## Calculated outward shift of the neighbours, maximum shift of a host atom and maximum atomic spin moment of copper vacancies

Calculations with the unnamed plane-wave code at the PBE level have now been completed for 12 copper vacancies, and the table gives their outward shift of the neighbours, maximum shift of a host atom and maximum atomic spin moment.

| crystal | crystal structure | defect | mean outward shift of neighbours (Å) | max. shift of a host atom (Å) | max. spin moment of an atom (μB) |
|---|---|---|---|---|---|
| Co2Cu | I4/mmm | Cu vacancy, cell of 26 atoms | -0.018 | 0.041 | 1.712 |
| ScGaCu2O4 | P-3m1 | Cu vacancy, cell of 31 atoms | 0.088 | 0.103 | 0.125 |
| In2CuO4 | spinel | Cu vacancy, cell of 27 atoms | 0.177 | 0.186 | 0.806 |
| Na6CuAuO4 | Cmmm | Cu vacancy, cell of 47 atoms | 0.190 | 0.190 | 0.293 |
| AlGaCu2O4 | P-3m1 | Cu vacancy, cell of 31 atoms | 0.055 | 0.060 | 0.141 |
| CdCu3O4 | P3m1 | Cu vacancy (site 3 of 3), cell of 31 atoms | 0.230 | 0.289 | 0.511 |
| Ba2NaCu2AgO4 | P-1 | Cu vacancy (8-fold site), cell of 29 atoms | 0.227 | 0.697 | 0.141 |
| InCuO2 | P6_3/mmc | Cu vacancy, cell of 31 atoms | 0.084 | 0.125 | 0.116 |
| AlInCu2O4 | P-3m1 | Cu vacancy, cell of 31 atoms | 0.074 | 0.092 | 0.133 |
| ZnCdCu2F8 | Cccm | Cu vacancy (site 2 of 2), cell of 23 atoms | 0.289 | 0.327 | 0.363 |
| TaCuO3 | Cmcm | Cu vacancy, cell of 29 atoms | 0.141 | 0.686 | 0.256 |
| GaCuO2 | P6_3/mmc | Cu vacancy, cell of 31 atoms | 0.057 | 0.057 | 0.134 |

Ranked by outward shift of the neighbours, the Cu vacancy in ZnCdCu2F8 stands at the top with 0.289 Å and the Cu vacancy in Co2Cu at the bottom with -0.018 Å. With some exceptions, the crystals whose maximum shift of a host atom is larger also show a larger outward shift of the neighbours. For the Cu vacancy in Ba2NaCu2AgO4 and the Cu vacancy in ZnCdCu2F8, things go the other way: the Cu vacancy in Ba2NaCu2AgO4 leads in maximum shift of a host atom with 0.697 Å against 0.327 Å, but its outward shift of the neighbours is smaller, at 0.227 Å compared with 0.289 Å. In the comparison of the Cu vacancy in TaCuO3 with the Cu vacancy in Na6CuAuO4, we found a further exception. Here the Cu vacancy in TaCuO3 has the larger maximum shift of a host atom (0.686 Å versus 0.190 Å for the Cu vacancy in Na6CuAuO4), and still its outward shift of the neighbours is smaller (0.141 Å versus 0.190 Å).